SIESTA was used with PBEsol+D3 for all entries. The table holds density and Poisson's ratio. It covers 7 crystals that contain fluorine.

\begin{tabular}{lrrr}
\hline
crystal & structure & density (g/cm³) & Poisson's ratio \\
\hline
Ag2SiF6 & Fm-3m & 5.502 & 0.36 \\
CaCdF4 & Pmmn & 4.805 & 0.34 \\
KPbF3 & cubic perovskite & 4.751 & 0.38 \\
CsNaGeF6 & F-43m & 3.769 & 0.31 \\
Rb4ClF3 & Pm-3m & 3.474 & 0.28 \\
Ca4H3F5 & P-43m & 2.748 & 0.27 \\
Ca4H7F & P-43m & 2.032 & 0.22 \\
\hline
\end{tabular}

Compare the density with the Poisson's ratio. Crystals with a higher density mostly have a higher Poisson's ratio too. This is a tendency, not a rule. Ag2SiF6 and KPbF3 break this trend. Ag2SiF6 has the higher density of the two, 5.502 g/cm³ against 4.751 g/cm³. Yet its Poisson's ratio is lower: 0.36 against 0.38. KPbF3 has the highest Poisson's ratio in the table, at 0.38. Ca4H7F has the lowest, at 0.22.